### Boron interstitials: calculated maximum shift of a host atom and defect formation energy

The table below lists the maximum shift of a host atom and defect formation energy of 6 boron interstitials, calculated with SevenNet-0 in SevenNet 0.13.0.

| crystal | crystal structure | defect | max. shift of a host atom (Å) | defect formation energy (eV) |
|---|---|---|---|---|
| Pt2Sn3 | P6_3/mmc | B interstitial, cell of 31 atoms | 0.64 | 0.975 |
| Ba2NaTa3O9 | P-3m1 | B interstitial, cell of 31 atoms | 1.36 | 2.835 |
| InN | rock salt | B interstitial, cell of 33 atoms | 0.94 | 1.909 |
| NbN | WC type | B interstitial, cell of 37 atoms | 0.12 | 1.685 |
| VPt3 | Cu3Au type | B interstitial, cell of 33 atoms | 0.10 | 0.490 |
| Ga3B2As5 | R3m | B interstitial, cell of 31 atoms | 0.73 | 0.973 |

Of the crystals listed, the B interstitial in Ba2NaTa3O9 has the highest defect formation energy (2.835 eV) and the B interstitial in VPt3 the lowest (0.490 eV). As a rule, though not in every case, the defect formation energy is higher where the maximum shift of a host atom is larger. For the B interstitial in Ga3B2As5 and the B interstitial in NbN the pattern is reversed: the B interstitial in Ga3B2As5 has the larger maximum shift of a host atom (0.73 Å vs 0.12 Å) but the lower defect formation energy (0.973 eV vs 1.685 eV). Defect energies are given for neutral defects, with atoms exchanged with the pure elements.